# Calculated formation energy and volume per atom of crystals of four elements

The table below lists the formation energy and volume per atom of 14 crystals of four elements, which I calculated with HSE06 in the unnamed code. One column differs from the others: the mean atomic mass is given by the formula, not by the calculations.

| crystal | formation energy (eV/atom) | mean atomic mass (u) | volume per atom (Å³) |
|---|---|---|---|
| Ba2ScAl3O8 (P3) | −3.1854 | 37.8 | 15.8 |
| Ba2TiTaO6 (Fm-3m) | −3.1206 | 59.9 | 13.1 |
| Ba2ZrGeO6 (P4/mmm) | −2.7882 | 53.5 | 13.4 |
| Ba2AlRuO6 (Fm-3m) | −2.3281 | 49.9 | 12.2 |
| YScAsTe (Cm) | −1.6181 | 84.1 | 24.7 |
| Ba2RuBO6 (Fm-3m) | −1.5727 | 48.3 | 11.2 |
| Li2Ga2Se3S (C2) | −1.0721 | 52.8 | 22.5 |
| AlAgSeS (I2_12_12_1) | −0.8334 | 61.5 | 23.0 |
| Ti2TaPd3Ge3 (Amm2) | −0.6997 | 90.4 | 15.5 |
| Mg2CdHg2Te5 (C222_1) | −0.6423 | 120.0 | 34.7 |
| InCoAgSe3 (Cm) | −0.6121 | 86.4 | 26.3 |
| Ga3CuAs2Se2 (P-4m2) | −0.5410 | 72.6 | 22.6 |
| TaNbMo2As8 (Pm) | −0.4715 | 88.8 | 17.2 |
| Cu3AsSe3S (R3m) | −0.2263 | 66.8 | 20.8 |

I find the highest formation energy for Cu3AsSe3S, at −0.2263 eV/atom, and the lowest for Ba2ScAl3O8, at −3.1854 eV/atom. As a rough rule, the higher the formation energy, the higher the mean atomic mass, with some exceptions. I would point to Cu3AsSe3S and Ti2TaPd3Ge3 as a case that goes against this. Although Cu3AsSe3S has the higher formation energy (−0.2263 eV/atom, compared with −0.6997 eV/atom), its mean atomic mass (66.8 u) is lower than that of Ti2TaPd3Ge3 (90.4 u). The mean formation energy is −2.5990 eV/atom for the 5 crystals that contain barium and −0.7463 eV/atom for all others.